The table covers 10 crystals with the cubic perovskite structure. Each row gives effective hole mass, lattice parameter a and density as calculated with TPSS, using VASP.

```
crystal,hole mass (mₑ),a (Å),density (g/cm³)
RbGeI3,0.059,5.9139,4.3
KGeI3,0.054,5.8902,4.0
NaGeI3,0.044,5.8445,4.0
TlGeI3,0.042,5.8333,5.5
KPbF3,0.351,4.8254,4.5
LuYO3,0.731,4.1365,7.3
HfSnO3,0.385,4.1178,8.2
PbTiO3,0.426,3.9398,8.2
YAlO3,0.736,3.6934,5.4
YBO3,0.704,3.4676,5.9
```

YAlO3 has the largest effective hole mass in the table, 0.736 mₑ, and TlGeI3 the smallest, 0.042 mₑ. As a rule, though not a strict one, a crystal with a larger effective hole mass has a smaller lattice parameter a. RbGeI3 and TlGeI3 go against this: RbGeI3 has the larger effective hole mass (0.059 mₑ against 0.042 mₑ), yet its lattice parameter a is larger, 5.9139 Å against 5.8333 Å. One more counterexample involves PbTiO3 and LuYO3. For PbTiO3 the effective hole mass is 0.426 mₑ, and for LuYO3 it is 0.731 mₑ, so LuYO3 has the larger effective hole mass, but the lattice parameter a of LuYO3 (4.1365 Å) is larger than that of PbTiO3 (3.9398 Å). Averaged over the crystals that contain yttrium, 3 in all, the effective hole mass is 0.724 mₑ. For the rest it is 0.194 mₑ.